## Films that contain mercury: mean nearest-neighbour distance and surface energy

Here are 9 films that contain mercury, each with its mean nearest-neighbour distance and surface energy. None of these numbers is measured. They come from PET-OMAD-S calculations that I ran in UPET 0.3.1.

| crystal | crystal structure | film | mean nearest-neighbour distance (Å) | surface energy (J/m²) |
|---|---|---|---|---|
| CoHgPd2O4(100) | C2/m | 17.7 Å | 1.941 | 1.7 |
| HgS(10-10) | P6_3mc | 3.6 Å | 2.354 | 0.2 |
| MgZnHgTe3(100) | Imm2 | 8.9 Å | 2.683 | 0.3 |
| Hg6Te5Se(010) | Cm | 13.7 Å | 2.724 | 0.1 |
| Mg2CdHgTe4(11-20) | P3m1 | 4.6 Å | 2.737 | 0.2 |
| CdHg2Te3(11-20) | P3m1 | 9.2 Å | 2.766 | 0.2 |
| Li3Hg(110) | Fm-3m | 9.2 Å | 2.767 | 0.6 |
| CaHgSb(10-10) | P-62m | 20.7 Å | 3.024 | 0.3 |
| BaHgPb(001) | C2/m | 18.3 Å | 3.172 | 0.4 |

There is no obvious pattern connecting the mean nearest-neighbour distance with the surface energy in this set. Averaging the surface energy gives 0.2 J/m² for the 4 crystals that contain tellurium and 0.6 J/m² for all the others. The highest surface energy in the table belongs to CoHgPd2O4(100), at 1.7 J/m², and the lowest to Hg6Te5Se(010), at 0.1 J/m².